## Crystals of four elements and their calculated maximum atomic spin moments

Calculations with Quantum ESPRESSO 7.5 at the HSE06 level yielded the maximum atomic spin moments reported below for 8 crystals of four elements. All calculations were carried out on structures that had been relaxed beforehand using PBEsol. The column of mean atomic masses is derived from the formulas and is not a result of the calculations.

| crystal | structure | mean atomic mass (u) | max. spin moment of an atom (μB) |
|---|---|---|---|
| Ba2MnWO6 | Fm-3m | 61 | 4.20 |
| CsRbMnH6 | F-43m | 31 | 2.41 |
| CsKMnH6 | F-43m | 26 | 2.40 |
| Na2CrNiF7 | Imma | 26 | 2.40 |
| CsNaMnH6 | F-43m | 24 | 2.39 |
| Rb2ZnNiCl6 | P-3m1 | 51 | 1.59 |
| MgV2ZnO6 | Amm2 | 29 | 0.71 |
| Rb2CuBr2Cl2 | Cmce | 66 | 0.55 |

Comparing the maximum atomic spin moment with the mean atomic mass, we find no clear trend in this table. For the 4 crystals that contain manganese, the mean maximum atomic spin moment amounts to 2.85 μB, whereas the other crystals have a mean of 1.31 μB. In the series CsNaMnH6 2.39 μB, CsKMnH6 2.40 μB, CsRbMnH6 2.41 μB, in which a single element is replaced by the next one down its group, the maximum atomic spin moment increases at each step. The present calculations say nothing about whether all of these crystals can be made, and some have so far been described only on paper.